### Computed values of elastic constant C11 and formation energy for crystals that contain arsenic

SIESTA 5.4.2 calculations with PBE+D3(BJ) provided the elastic constant C11 and formation energy of the 9 crystals that contain arsenic in the table.

<table>
<tr><th>crystal</th><th>C11 (GPa)</th><th>formation energy (eV/atom)</th></tr>
<tr><td>Al2AsP (R3m)</td><td>144.75</td><td>-0.5031</td></tr>
<tr><td>InBAsP (R3m)</td><td>129.48</td><td>0.1248</td></tr>
<tr><td>Al2SbAs (P3m1)</td><td>109.19</td><td>-0.2223</td></tr>
<tr><td>Ga4SbAsP2 (P-42m)</td><td>104.40</td><td>-0.2595</td></tr>
<tr><td>Mg2AsCl (P3m1)</td><td>90.47</td><td>-1.1388</td></tr>
<tr><td>Mg2AsCl (R3m)</td><td>65.12</td><td>-0.8457</td></tr>
<tr><td>RbLuAsI (R3m)</td><td>58.61</td><td>-1.3497</td></tr>
<tr><td>KSr2AsCl2 (P-6m2)</td><td>50.96</td><td>-1.9306</td></tr>
<tr><td>KSr2AsBr2 (P-6m2)</td><td>45.97</td><td>-1.8416</td></tr>
</table>

The formation energy and the elastic constant C11 tend to increase together across the table. Contrary to this tendency, the elastic constant C11 of Al2SbAs (109.19 GPa) is lower than that of Al2AsP (144.75 GPa), even though the formation energy of Al2SbAs (-0.2223 eV/atom) is higher than that of Al2AsP (-0.5031 eV/atom). The formation energy is highest for InBAsP, at 0.1248 eV/atom, and lowest for KSr2AsCl2, at -1.9306 eV/atom.